For 19 crystals with the half-Heusler structure, PBEsol calculations in the unnamed plane-wave code yield the density of states near the Fermi level, lattice parameter a and Fermi velocity shown in the table. We take the mean atomic mass from the formula. It is not a calculation result.

```
crystal  mean atomic mass (u)  DOS within 0.2 eV of the Fermi level (states/eV per atom)  a (Å)  mean Fermi velocity (×10⁵ m/s)
LaPtSn                    151                                                        1.8  6.787                           1.742
DyPtBi                    189                                                        2.9  6.663                           0.506
YPtSn                     134                                                        1.1  6.566                           2.910
LiMgBi                     80                                                        0.2  6.480                           6.543
InAgAu                    140                                                        0.4  6.370                          11.267
InAuPd                    139                                                        0.4  6.249                           9.646
InCuAu                    125                                                        0.4  6.170                          10.963
AlGaAu                     98                                                        0.3  6.022                          11.532
MgNiSb                     68                                                        0.5  6.010                           6.831
MnRhSb                     93                                                        0.6  6.006                           4.252
WMoSi                     103                                                        0.7  5.922                           5.050
TiNiSb                     76                                                        1.2  5.872                           2.330
PtSiGe                     99                                                        0.4  5.860                           8.664
NbRuSi                     74                                                        1.2  5.855                           3.208
AlCuAu                     96                                                        0.4  5.809                          11.600
PdRuGe                     93                                                        0.8  5.722                           4.704
AlCuRh                     64                                                        0.5  5.620                           5.726
PtRhSi                    109                                                        0.3  5.601                           9.049
NiGeC                      48                                                        0.4  5.173                           5.480
```

A higher mean atomic mass usually goes with a larger lattice parameter a in this set. PtRhSi and MgNiSb go the other way. PtRhSi has the higher mean atomic mass, 109 u against 68 u, and still its lattice parameter a is smaller, 5.601 Å against 6.010 Å.

The lattice parameter a ranges from 5.173 Å for NiGeC up to 6.787 Å for LaPtSn. The mean lattice parameter a is 5.585 Å over the 3 crystals that contain germanium and 6.125 Å over the others.